The table covers 6 crystals of space group I-42d that contain sulfur. For each one it lists the minimum optical phonon frequency, mean nearest-neighbour distance, lattice parameter c and maximum zone-centre phonon frequency without LO shift, as calculated in GPAW with PBE.

\begin{tabular}{lrrrr}
\hline
crystal & min. optical phonon at Γ (cm⁻¹) & mean nearest-neighbour distance (Å) & c (Å) & max. phonon at Γ, no LO shift (cm⁻¹) \\
\hline
SiS2 & 109.3 & 2.157 & 8.727 & 530 \\
YCuS2 & 50.0 & 2.431 & 12.137 & 307 \\
AgGaS2 & 35.2 & 2.390 & 10.683 & 344 \\
LiInS2 & 85.8 & 2.468 & 11.302 & 360 \\
GeS2 & 85.5 & 2.255 & 9.103 & 391 \\
LiGaS2 & 115.1 & 2.353 & 10.453 & 367 \\
\hline
\end{tabular}

On the whole, lattice parameter c and mean nearest-neighbour distance move in the same direction here. Crystals with a larger lattice parameter c mostly show a larger mean nearest-neighbour distance. The tendency does not hold everywhere. Take YCuS2 and LiInS2: YCuS2 has the larger lattice parameter c, 12.137 Å against 11.302 Å, but its mean nearest-neighbour distance of 2.431 Å is smaller than the 2.468 Å of LiInS2.